Take 8 crystals of three elements. Their elastic constant C33 and elastic constant C12 were worked out with PET-OMAD-S in UPET, and that is what the table shows. The mean atomic mass is just the formula worked out, not something the calculations produce.

```
crystal   structure  C33 (GPa)  C12 (GPa)  mean atomic mass (u)
TaWB2          R-3m      403.7      152.3                    97
CrW2O9        P-3m1      315.8      141.5                    47
TiAlN         I-4m2      244.9      128.2                    30
SrAs2O6       P-31m      135.0      106.0                    37
Si5Ge2C3        R3m      266.3       64.6                    32
Zn5CdTe6       P3m1       92.3       33.7                   100
SnPb2C        P-4m2       86.0       26.5                   136
CsLiS        P4/nmm       26.3       12.4                    57
```

TaWB2 comes out with the highest elastic constant C12 in the table, 152.3 GPa, while CsLiS has the lowest, 12.4 GPa. The elastic constant C12 and the elastic constant C33 go the same way on the whole, in that the higher the one, the higher the other, as a rule rather than without fail. Compare TiAlN with Si5Ge2C3. The elastic constant C12 is higher for TiAlN (128.2 GPa against 64.6 GPa), but the elastic constant C33 of TiAlN is lower (244.9 GPa against 266.3 GPa).